### Table of formation energy and Fermi velocity for crystals that contain hafnium

We calculated the formation energy and Fermi velocity of 6 crystals that contain hafnium. The method was PBEsol. The program was VASP. The results are collected in the table below.

```
crystal   structure  formation energy (eV/atom)  mean Fermi velocity (×10⁵ m/s)
CeHf           R-3m                      0.1958                             2.7
YHf2           R-3m                      0.1230                             3.0
HfTaMo2      P4/mmm                     -0.0888                             4.9
HfTaZnRe      F-43m                     -0.1621                             3.0
HfTaSi2        Pmmm                     -0.4062                             5.9
Hf2NO          R-3m                     -2.1776                             7.2
```

A pattern appears when we sort by formation energy. As the formation energy becomes higher, the Fermi velocity mostly becomes lower. Some crystals may break the pattern. Be careful with this trend. For HfTaMo2, the formation energy is -0.0888 eV/atom and the Fermi velocity is 4.9 ×10⁵ m/s. For HfTaZnRe, the formation energy is -0.1621 eV/atom and the Fermi velocity is 3.0 ×10⁵ m/s. Here the higher formation energy comes with a Fermi velocity that is higher. The formation energy is highest for CeHf. Its value is 0.1958 eV/atom. The formation energy is lowest for Hf2NO. Its value is -2.1776 eV/atom.